Calculations with LDA in CP2K 2026.2 gave effective electron masses for 9 crystals that contain fluorine, as tabulated below. The calculations used structures previously relaxed with PBEsol. The mean atomic mass is not a calculated result. It follows from the formula.

```
crystal            electron mass (mₑ)  mean atomic mass (u)
Ge2OF2 (P4_2/nmc)                1.15                  39.9
Y2ScInF12 (I-42m)                0.94                  35.3
KGaF4 (I-4m2)                    0.67                  30.8
SnF2 (P4_12_12)                  0.65                  52.2
Cs4IClF2 (P4/mnc)                0.57                  91.5
Cs2MnF4 (I4/mmm)                 0.55                  56.7
Cs4IClF2 (P4/mbm)                0.53                  91.5
Pb2OF2 (P4_2/nmc)                0.51                  93.7
Sn2OF2 (P4_2/nmc)                0.47                  58.3
```

Effective electron mass generally runs against mean atomic mass: crystals whose mean atomic mass is higher mostly have a smaller effective electron mass. The tendency does not hold for Ge2OF2 and KGaF4. With mean atomic mass values of 39.9 u and 30.8 u, the effective electron mass of Ge2OF2 is larger: 1.15 mₑ against 0.67 mₑ. Down the group, effective electron mass does not change in one direction: Ge2OF2 1.15 mₑ, Sn2OF2 0.47 mₑ, Pb2OF2 0.51 mₑ.